## Calculated densities of states near the Fermi level for crystals that contain tantalum

The rows hold 18 crystals that contain tantalum. Their densities of states near the Fermi level are calculated values, obtained with PBEsol in CP2K. Before these calculations, each structure was relaxed with r2SCAN. Mean atomic masses follow from the formulas. They are not results of the calculations.

| crystal | structure | mean atomic mass (u) | DOS within 0.2 eV of the Fermi level (states/eV per atom) |
|---|---|---|---|
| Ti2TaSi6 | C222 | 49.5 | 0.30 |
| MgTaN2 | P4/mmm | 58.3 | 0.17 |
| TaNiSi4 | R-3m | 58.7 | 0.44 |
| TaCrN2 | P4/mmm | 65.2 | 0.45 |
| TaO2 | rutile | 71.0 | 0.38 |
| Ta2Nb2CN3 | P4/mmm | 75.2 | 0.46 |
| TaMoC2 | P-6m2 | 75.2 | 0.51 |
| TaWMo2P4 | Pmm2 | 85.1 | 0.37 |
| HfTa2W2C5 | Imm2 | 96.8 | 0.40 |
| TaAl | Cmmm | 104.0 | 0.46 |
| TaWSi2 | Pmc2_1 | 105.2 | 0.59 |
| TaNb2Mo3 | P4/mmm | 109.1 | 0.61 |
| TaW2Ge6 | C222 | 109.4 | 0.35 |
| TaNbRu6 | P4/mmm | 110.0 | 1.15 |
| Ta2WMo2 | Fmmm | 147.5 | 0.56 |
| Ta4NbMo | C2/m | 152.1 | 1.04 |
| TaPt6Mo | P-6m2 | 180.9 | 0.55 |
| Ta8W | I4/mmm | 181.3 | 1.19 |

Ta8W has the highest density of states near the Fermi level in the table, 1.19 states/eV per atom. MgTaN2 has the lowest density of states near the Fermi level, 0.17 states/eV per atom. Mean atomic mass and density of states near the Fermi level go together, as a rule. A higher mean atomic mass mostly comes with a higher density of states near the Fermi level. TaW2Ge6 and Ta2Nb2CN3 go against this. TaW2Ge6 has the higher mean atomic mass (109.4 u against 75.2 u) but the lower density of states near the Fermi level (0.35 states/eV per atom against 0.46 states/eV per atom). TaWMo2P4 and TaCrN2 likewise go against the tendency. With 85.1 u, TaWMo2P4 has the higher mean atomic mass of the two. TaCrN2 has 65.2 u. Yet the density of states near the Fermi level of TaWMo2P4, 0.37 states/eV per atom, is lower than that of TaCrN2, 0.45 states/eV per atom. The mean atomic mass of TaPt6Mo is 180.9 u, that of Ta8W is 181.3 u, nearly the same. The density of states near the Fermi level is 0.55 states/eV per atom for TaPt6Mo but 1.19 states/eV per atom for Ta8W. Averaged over the 4 crystals that contain niobium, the density of states near the Fermi level is 0.81 states/eV per atom. Over all other crystals it is 0.48 states/eV per atom.